### Table of basal-plane Drude plasma energy, electron–phonon coupling constant and formation energy across crystals of space group I4/mmm

For 6 crystals of space group I4/mmm we calculated the basal-plane Drude plasma energy, electron–phonon coupling constant and formation energy with PBEsol, using the unnamed code. The results are collected in the table below.

| crystal | basal-plane Drude plasma energy (eV) | electron–phonon coupling λ | formation energy (eV/atom) |
|---|---|---|---|
| Ta2AgRu | 5.89 | 0.8 | 0.07 |
| Ta3Cu2 | 5.37 | 0.4 | 0.03 |
| NiCu2Pt | 6.22 | 0.2 | −0.06 |
| ScCu2 | 4.91 | 0.2 | −0.26 |
| Ti2Pd | 4.76 | 0.3 | −0.46 |
| CaCo2Ge2 | 3.32 | 0.2 | −0.52 |

Sorting by formation energy and by basal-plane Drude plasma energy gives broadly similar orders, since crystals with a higher formation energy tend to have a higher basal-plane Drude plasma energy. When Ta2AgRu and NiCu2Pt are compared, the tendency is reversed: Ta2AgRu has the higher formation energy, 0.07 eV/atom against −0.06 eV/atom, yet its basal-plane Drude plasma energy is lower, 5.89 eV against 6.22 eV. Of the crystals listed, Ta2AgRu has the highest formation energy (0.07 eV/atom) and CaCo2Ge2 has the lowest formation energy (−0.52 eV/atom).